### Crystals that contain tungsten: densities of states near the Fermi level

We calculated the densities of states near the Fermi level of 11 crystals that contain tungsten with LDA, using FLEUR MaX-R8.1. The results are shown in the table below. Before these calculations, the crystal structures had been relaxed with PBEsol. The column with the mean atomic mass is different from the others, because it depends only on the formula and not on any calculation.

<table>
<tr><th>crystal</th><th>mean atomic mass (u)</th><th>DOS within 0.2 eV of the Fermi level (states/eV per atom)</th></tr>
<tr><td>WMo3 (P4/mmm)</td><td>118</td><td>0.6</td></tr>
<tr><td>WP (WC type)</td><td>107</td><td>0.4</td></tr>
<tr><td>Al3W2 (I4/mmm)</td><td>90</td><td>0.5</td></tr>
<tr><td>TiW3CN3 (P3m1)</td><td>82</td><td>0.5</td></tr>
<tr><td>WSi2 (fluorite)</td><td>80</td><td>0.8</td></tr>
<tr><td>WSi2 (I4/mmm)</td><td>80</td><td>0.1</td></tr>
<tr><td>WMoB2 (I-4m2)</td><td>75</td><td>0.3</td></tr>
<tr><td>LuWO4 (Cmmm)</td><td>70</td><td>0.5</td></tr>
<tr><td>VMn4Cr2W (R-3m)</td><td>70</td><td>1.3</td></tr>
<tr><td>WSiC2 (R3m)</td><td>59</td><td>0.4</td></tr>
<tr><td>Ti2Al5W (Pmm2)</td><td>52</td><td>0.6</td></tr>
</table>

Sorting the crystals by density of states near the Fermi level does not bring any order into the mean atomic mass. In this table, the two properties are not clearly related. The crystal with the highest density of states near the Fermi level is VMn4Cr2W (1.3 states/eV per atom), and the one with the lowest density of states near the Fermi level is WSi2 (I4/mmm) (0.1 states/eV per atom).